Results for crystals that contain zirconium: density and volume per atom

Calculations with PET-MAD-S 1.6 in UPET 0.3.1 were made for 7 crystals that contain zirconium, and the density and volume per atom obtained from them are listed below. Unlike the other columns, the mean atomic mass was not calculated but taken from the chemical formula.

```
crystal,density (g/cm³),volume per atom (Å³),mean atomic mass (u)
ScZr3 (Cu3Au type),5.58,23.716,79.7
ZrTiC2 (P4/mmm),5.74,11.802,40.8
Zr4SiN3 (P2/m),6.48,13.938,54.4
ZrTaSi2 (Pmc2_1),8.43,16.165,82.1
ZrTiTaN3 (P-3m1),9.30,10.773,60.3
ZrPt (Cmcm),12.39,19.183,143.2
ZrHfTi2W8 (P3m1),14.32,17.739,153.0
```

As a tendency, the mean atomic mass increased along with the density across the table. An exception was found in Zr4SiN3 and ScZr3. Although the density was higher for Zr4SiN3 (6.48 g/cm³) than for ScZr3 (5.58 g/cm³), the mean atomic mass of Zr4SiN3 was lower: 54.4 u against 79.7 u. ScZr3 was the less dense of the two even though its atoms were heavier. The reason was the room they took up: the volume per atom was 23.716 Å³, against 13.938 Å³ for Zr4SiN3, and density is the mean atomic mass divided by the volume per atom.